Calculated with r2SCAN+D3(BJ) in VASP, the density of states near the Fermi level and distance to the site's neighbours of 14 bromine-doped crystals are collected in the table below.

```json
[
  {"crystal": "HfSiTe", "crystal structure": "P4/nmm", "defect": "Br-doped, cell of 24 atoms", "DOS within 0.4 eV of the Fermi level (states/eV per atom)": 0.22, "mean distance to neighbours (Å)": 2.87},
  {"crystal": "TaS2", "crystal structure": "R-3m", "defect": "Br-doped, cell of 24 atoms", "DOS within 0.4 eV of the Fermi level (states/eV per atom)": 0.46, "mean distance to neighbours (Å)": 2.74},
  {"crystal": "NbW3Se6S2", "crystal structure": "P3m1", "defect": "Br-doped, cell of 36 atoms", "DOS within 0.4 eV of the Fermi level (states/eV per atom)": 0.29, "mean distance to neighbours (Å)": 2.63},
  {"crystal": "TaReMo2S8", "crystal structure": "Pmm2", "defect": "Br-doped, cell of 24 atoms", "DOS within 0.4 eV of the Fermi level (states/eV per atom)": 0.27, "mean distance to neighbours (Å)": 2.61},
  {"crystal": "Ta2Se", "crystal structure": "P4/nmm", "defect": "Br-doped, cell of 24 atoms", "DOS within 0.4 eV of the Fermi level (states/eV per atom)": 0.53, "mean distance to neighbours (Å)": 3.12},
  {"crystal": "Pt3TeSe4S", "crystal structure": "Cm", "defect": "Br-doped, cell of 27 atoms", "DOS within 0.4 eV of the Fermi level (states/eV per atom)": 0.29, "mean distance to neighbours (Å)": 2.71},
  {"crystal": "TiMoTe2Se2", "crystal structure": "P3m1", "defect": "Br-doped, cell of 24 atoms", "DOS within 0.4 eV of the Fermi level (states/eV per atom)": 0.36, "mean distance to neighbours (Å)": 2.65},
  {"crystal": "PtSnSe3S", "crystal structure": "P3m1", "defect": "Br-doped, cell of 24 atoms", "DOS within 0.4 eV of the Fermi level (states/eV per atom)": 0.15, "mean distance to neighbours (Å)": 2.88},
  {"crystal": "Pt5Te2Se8", "crystal structure": "P-3m1", "defect": "Br-doped, cell of 45 atoms", "DOS within 0.4 eV of the Fermi level (states/eV per atom)": 0.28, "mean distance to neighbours (Å)": 2.73},
  {"crystal": "Ta2CuS4", "crystal structure": "P3m1", "defect": "Br-doped, cell of 28 atoms", "DOS within 0.4 eV of the Fermi level (states/eV per atom)": 0.29, "mean distance to neighbours (Å)": 2.29},
  {"crystal": "HfTe2", "crystal structure": "CdI2 type", "defect": "Br-doped, cell of 27 atoms", "DOS within 0.4 eV of the Fermi level (states/eV per atom)": 0.27, "mean distance to neighbours (Å)": 2.84},
  {"crystal": "TaMoTeS3", "crystal structure": "P3m1", "defect": "Br-doped, cell of 24 atoms", "DOS within 0.4 eV of the Fermi level (states/eV per atom)": 0.26, "mean distance to neighbours (Å)": 2.70},
  {"crystal": "MoTeSe", "crystal structure": "Pm", "defect": "Br-doped, cell of 24 atoms", "DOS within 0.4 eV of the Fermi level (states/eV per atom)": 0.29, "mean distance to neighbours (Å)": 2.72},
  {"crystal": "TaMo3Se8", "crystal structure": "P-6m2", "defect": "Br-doped, cell of 36 atoms", "DOS within 0.4 eV of the Fermi level (states/eV per atom)": 0.36, "mean distance to neighbours (Å)": 2.63}
]
```

In this table, the density of states near the Fermi level and the distance to the site's neighbours show no clear relation. Of all entries, Br-doped Ta2Se shows the highest density of states near the Fermi level and Br-doped PtSnSe3S the lowest, with 0.53 states/eV per atom and 0.15 states/eV per atom respectively. Of the entries, 6 contain tantalum, and their mean density of states near the Fermi level is 0.36 states/eV per atom, compared with 0.27 states/eV per atom for the remaining crystals.